Volume per atom, density and maximum zone-centre phonon frequency without LO shift of crystals of three elements from calculation

Calculations with UPET at the PET-OMat-S level yielded the volume per atom, density and maximum zone-centre phonon frequency without LO shift reported below for 15 crystals of three elements.

```
crystal   structure  volume per atom (Å³)  density (g/cm³)  max. phonon at Γ, no LO shift (cm⁻¹)
InCuTe2       I-42d                 31.17              5.8                                 161.6
Hg5Te2S3        R3m                 30.87              7.3                                 251.1
VFeAs2        P-3m1                 14.93              7.1                                 284.0
CoPdAs         Pnma                 13.78              9.6                                 288.7
Al3NiRu3         Cm                 13.33              7.9                                 379.7
TiAl2Ni      Pmc2_1                 14.42              4.6                                 402.1
FeRe3Si4         R3                 13.28             11.4                                 443.6
TiBiO3          R3m                 12.96              7.8                                 472.8
TaRuN2        P-6m2                 10.68             12.1                                 576.7
ScInN2        I-42d                 15.37              5.1                                 587.3
TaMoN2          P-6                 11.17             11.3                                 669.1
TiMoC        I4_1md                 12.94              6.7                                 670.8
VMnO4          Cmmm                 10.04              4.7                                 671.3
Si5Ge2C3        R3m                 13.88              3.8                                 807.1
Co2As2O7       C2/m                 12.32              4.7                                 933.7
```

The maximum zone-centre phonon frequency without LO shift is highest for Co2As2O7 (933.7 cm⁻¹) and lowest for InCuTe2 (161.6 cm⁻¹). In general, a higher maximum zone-centre phonon frequency without LO shift goes along with a smaller volume per atom in this set. This trend does not hold for every pair, however. Of ScInN2 and Al3NiRu3, ScInN2 has the higher maximum zone-centre phonon frequency without LO shift (587.3 cm⁻¹ against 379.7 cm⁻¹), yet its volume per atom (15.37 Å³) is larger than that of Al3NiRu3 (13.33 Å³). Averaged over the 3 crystals that contain oxygen, the maximum zone-centre phonon frequency without LO shift is 692.6 cm⁻¹, compared with 460.1 cm⁻¹ for the others.